The table lists the volume per atom, lattice parameter c, lattice parameter b and band gap of 9 crystals of space group C222 that contain oxygen, calculated with PBE in SIESTA 5.4.2.

| crystal | volume per atom (Å³) | c (Å) | b (Å) | band gap (eV) |
|---|---|---|---|---|
| ZrHf2TiO8 | 13.74 | 5.61 | 10.4791 | 2.899 |
| Hf2GeO6 | 22.08 | 6.56 | 10.0716 | 4.301 |
| TiNb2VO8 | 12.52 | 5.55 | 9.7532 | 0.000 |
| Ti2SnO6 | 21.09 | 6.43 | 10.2060 | 3.206 |
| TiSi2O6 | 16.00 | 5.86 | 9.4699 | 4.125 |
| Si2SnO6 | 16.43 | 5.90 | 9.4959 | 3.001 |
| ZrTi2NbO8 | 12.91 | 5.56 | 10.0334 | 0.000 |
| Ti2GeO6 | 19.08 | 6.22 | 9.7124 | 3.661 |
| ZrSi2O6 | 17.48 | 6.04 | 9.9570 | 5.083 |

The order by lattice parameter c matched the order by volume per atom for every crystal in the table.

PBE usually gives band gaps below the measured ones.